For 8 films that contain indium, the table gives the band gap and mean nearest-neighbour distance as PBEsol calculations in VASP yield them.

```
crystal          crystal structure                     film  band gap (eV)  mean nearest-neighbour distance (Å)
InAg9Au2(10-10)                  –   8 Å, Au at the surface            0.0                                2.812
InP(110)                         –   10 Å, P at the surface            1.0                                2.526
InAg6Bi(111)                     –  10 Å, Bi at the surface            0.0                                2.865
Ga2In3P5(100)                   C2                    4.5 Å            0.0                                2.371
SrIn2(10-10)                     –   9 Å, In at the surface            0.0                                3.177
InAlSb2(010)                    Cm                   11.2 Å            0.0                                2.834
Al2GaInN4(010)                  Cm                    6.5 Å            1.6                                1.876
ScInN2(010)                 Pmc2_1                    6.1 Å            1.2                                2.044
```

- SrIn2(10-10) has the largest mean nearest-neighbour distance in the table, 3.177 Å, and Al2GaInN4(010) the smallest, 1.876 Å.
- As a rule, the crystals with the larger mean nearest-neighbour distance show the smaller band gap.
- One exception involves InP(110) and Ga2In3P5(100). Although InP(110) has the larger mean nearest-neighbour distance, with 2.526 Å against 2.371 Å, its band gap of 1.0 eV is larger than that of Ga2In3P5(100), 0.0 eV.